Calculated work function, surface energy and density of states near the Fermi level for films with (100) faces that contain silver

Using PBEsol in GPAW, we computed the work function, surface energy and density of states near the Fermi level of 9 films with (100) faces that contain silver. The table summarizes these results.

| crystal | crystal structure | film | work function (eV) | surface energy (J/m²) | DOS within 0.2 eV of the Fermi level (states/eV per atom) |
|---|---|---|---|---|---|
| CuAgRu(100) | I4mm | 6.6 Å | 4.64 | 1.591 | 0.768 |
| CuAg2Sn(100) | Pmn2_1 | 6.9 Å | 4.56 | 0.857 | 0.336 |
| Ag3Sn(100) | Pmmn | 9.5 Å | 4.51 | 0.762 | 0.271 |
| NiCu3Ag2(100) | C2/m | 8.0 Å | 4.46 | 1.504 | 0.540 |
| AlCuAg2(100) | I-4m2 | 3.8 Å | 4.43 | 1.272 | 0.427 |
| Al4Ag(100) | C2/m | 4.1 Å | 4.06 | 1.047 | 0.407 |
| Hf4CuAg(100) | C2/m | 11.3 Å | 4.01 | 2.866 | 1.577 |
| BaNiAgP2(100) | I-4m2 | 8.2 Å | 3.89 | 0.666 | 0.612 |
| TiAg(100) | P4/nmm | 10.1 Å | 3.73 | 1.860 | 0.787 |

A higher surface energy usually goes with a higher density of states near the Fermi level in this set. The trend does not hold for Al4Ag(100) and BaNiAgP2(100). Al4Ag(100) has a surface energy of 1.047 J/m², which is higher than the 0.666 J/m² of BaNiAgP2(100). Its density of states near the Fermi level of 0.407 states/eV per atom is still lower than the 0.612 states/eV per atom of BaNiAgP2(100).